Computed lattice parameter c and mean nearest-neighbour distance of crystals of space group P4/mmm that contain carbon

Using VASP 6.6.1 and revTPSS, we determined the lattice parameter c and mean nearest-neighbour distance of 6 crystals of space group P4/mmm that contain carbon. The table summarizes these results. The column for mean atomic mass followed from the composition alone and did not depend on the calculations.

\begin{tabular}{lrrr}
\hline
crystal & c (Å) & mean atomic mass (u) & mean nearest-neighbour distance (Å) \\
\hline
FeRe2SnC & 3.85 & 111.80 & 2.16 \\
TiNbC2 & 4.39 & 41.20 & 2.19 \\
HfTiC2 & 4.48 & 62.59 & 2.24 \\
HfNbC2 & 4.53 & 73.85 & 2.26 \\
ZrNbC2 & 4.56 & 52.04 & 2.28 \\
Ti2Fe4SnC & 5.77 & 56.23 & 2.43 \\
\hline
\end{tabular}

The calculations placed Ti2Fe4SnC at the top of the range in lattice parameter c, with 5.77 Å, and FeRe2SnC at the bottom, with 3.85 Å. The order of the crystals by lattice parameter c matched their order by mean nearest-neighbour distance without exception.

Grouping the crystals showed a mean lattice parameter c of 4.88 Å for the 3 that contain titanium, against 4.31 Å for all others. The lattice parameter c did not vary monotonically down the group in the series TiNbC2 4.39 Å, ZrNbC2 4.56 Å, HfNbC2 4.53 Å.